### The Poisson's ratio, transverse speed of sound and elastic constant C12 of crystals that contain titanium

The table below lists the calculated Poisson's ratio, transverse speed of sound and elastic constant C12 of 11 crystals that contain titanium, obtained with PET-OMat-S in UPET 0.3.1.

```
crystal      structure  Poisson's ratio  transverse speed of sound (km/s)  C12 (GPa)
Ti3V2C2N3          R3m             0.26                              5.31        160
ZrHf2Ti2N5         R3m             0.26                              3.94        148
TiWSe2           P-3m1             0.26                              2.92         84
Zr6TiN7           R-3m             0.27                              4.37        142
Ti3Co3SiGe2      P-62m             0.29                              3.51        107
HfTiNbN3          P3m1             0.29                              3.70        158
Ti2SnP        P6_3/mmc             0.29                              2.98         76
Ti3AlCu2        P4/mmm             0.34                              2.80        102
TiFe2PbO6           R3             0.34                              2.88        124
TiAl2Pt        Heusler             0.36                              2.24        117
TiMoSi            P3m1             0.40                              2.22         98
```

The highest elastic constant C12 in the table belongs to Ti3V2C2N3 (160 GPa), and the lowest to Ti2SnP (76 GPa). Looking down the table, the crystals with a higher transverse speed of sound mostly show a higher elastic constant C12 as well. Not every crystal follows this pattern. Compare Ti2SnP and TiAl2Pt, whose transverse speed of sound values are 2.98 km/s and 2.24 km/s, respectively. Although the transverse speed of sound of Ti2SnP is higher, its elastic constant C12 (76 GPa) is lower than that of TiAl2Pt (117 GPa). The tendency fails for TiWSe2 and Ti3AlCu2 too. Here TiWSe2 is the one with the higher transverse speed of sound, 2.92 km/s as opposed to 2.80 km/s, while its elastic constant C12 is lower than that of Ti3AlCu2 (84 GPa and 102 GPa). Although TiWSe2 and TiFe2PbO6 are almost identical in transverse speed of sound (2.92 km/s versus 2.88 km/s), they differ noticeably in elastic constant C12 (84 GPa versus 124 GPa). The 4 crystals that contain nitrogen have a mean elastic constant C12 of 152 GPa, compared with 101 GPa for the rest.